**Calculated volume per atom and formation energy for crystals of space group Pnma**

This table covers 14 crystals of space group Pnma. It gives their volume per atom and formation energy, calculated with SevenNet-0+D3(BJ). The program was SevenNet.

\begin{tabular}{lrr}
\hline
crystal & volume per atom (Å³) & formation energy (eV/atom) \\
\hline
H3OF & 8.0 & -1.39 \\
Mg2SiO4 & 10.4 & -2.94 \\
CaF2 & 12.5 & -3.95 \\
BiF3 & 13.4 & -2.46 \\
CO2 & 13.8 & -1.36 \\
LaInO3 & 14.2 & -2.64 \\
BaO2 & 17.1 & -1.97 \\
K2SnO3 & 17.7 & -1.77 \\
Sb2S3 & 22.7 & -0.40 \\
BiSCl & 25.2 & -0.83 \\
Sb2Se3 & 26.1 & -0.30 \\
BiSI & 29.9 & -0.66 \\
Sb2Te3 & 31.6 & -0.10 \\
CsPbBr3 & 37.6 & -1.56 \\
\hline
\end{tabular}

The volume per atom is largest for CsPbBr3, 37.6 Å³, and smallest for H3OF, 8.0 Å³. As a rule, the volume per atom is larger where the formation energy is higher. The rule is not strict.

Not every pair fits. For H3OF the formation energy is -1.39 eV/atom and the volume per atom is 8.0 Å³. For LaInO3 they are -2.64 eV/atom and 14.2 Å³. The volume per atom of H3OF is smaller, although its formation energy is higher. For the 6 crystals that contain oxygen, the volume per atom averages 13.5 Å³. The remaining crystals average 24.9 Å³.